# Table of crystals that contain titanium with density, mean nearest-neighbour distance and density of states near the Fermi level

I computed density, mean nearest-neighbour distance and density of states near the Fermi level for 8 crystals that contain titanium with LDA, using SIESTA 5.4.2. The results are in the table.

```
crystal	structure	density (g/cm³)	mean nearest-neighbour distance (Å)	DOS within 0.2 eV of the Fermi level (states/eV per atom)
ZrTi3Si3Ge	Pm	5.3	2.506	0.29
Ti4VC2N3	R3m	5.6	2.083	0.38
TiMo2Si6	C222	5.7	2.504	0.39
TiMoN	P3m1	7.4	2.058	0.40
Ti2Pb2P3F3	Pmmm	6.5	2.312	0.50
TiCu	P4/nmm	6.9	2.531	0.58
Ti2CuSb3	P-4m2	7.7	2.746	0.75
Ti3W5	Im-3m	14.5	2.702	1.21
```

The density is highest for Ti3W5, with 14.5 g/cm³, and lowest for ZrTi3Si3Ge, with 5.3 g/cm³. Where the density of states near the Fermi level is higher, the density is mostly higher as well. Ti2Pb2P3F3 and TiMoN go against this. Ti2Pb2P3F3 has the higher density of states near the Fermi level (0.50 states/eV per atom against 0.40 states/eV per atom), yet its density is lower: 6.5 g/cm³ against 7.4 g/cm³.